## Computed elastic constant C12, maximum zone-centre phonon frequency without LO shift and volume per atom for a set of crystals that contain ruthenium

This table gathers calculated values of the elastic constant C12, maximum zone-centre phonon frequency without LO shift and volume per atom for 8 crystals that contain ruthenium. All of them come from SevenNet-l3i5 calculations run in SevenNet.

```
crystal,C12 (GPa),"max. phonon at Γ, no LO shift (cm⁻¹)",volume per atom (Å³)
Ni2RuGe (Heusler),225,165.9,12.69
ZnFe2Ru (Heusler),178,186.8,12.95
GaFe2Ru (Heusler),152,163.6,13.11
NbCo2Ru (P4/mmm),250,229.4,13.23
NiPtRu2 (P4/mmm),222,200.5,13.70
ZnRu2Ge (P4/mmm),141,224.5,14.11
Ti2AlRu (P4/mmm),148,348.4,15.24
FeRu2Pb (Heusler),137,170.4,15.51
```

For most pairs of crystals in the table, the one whose elastic constant C12 is higher has the smaller volume per atom. Not every pair fits the tendency. The elastic constant C12 of NbCo2Ru (250 GPa) is higher than that of ZnFe2Ru (178 GPa), but the volume per atom of NbCo2Ru, 13.23 Å³, is larger than the 12.95 Å³ found for ZnFe2Ru. The tendency is broken by NiPtRu2 and GaFe2Ru as well, since NiPtRu2 has the higher elastic constant C12 (222 GPa against 152 GPa) while its volume per atom, 13.70 Å³, is larger than the 13.11 Å³ of GaFe2Ru. Of the crystals in the table, FeRu2Pb has the largest volume per atom, at 15.51 Å³, and Ni2RuGe the smallest volume per atom, at 12.69 Å³.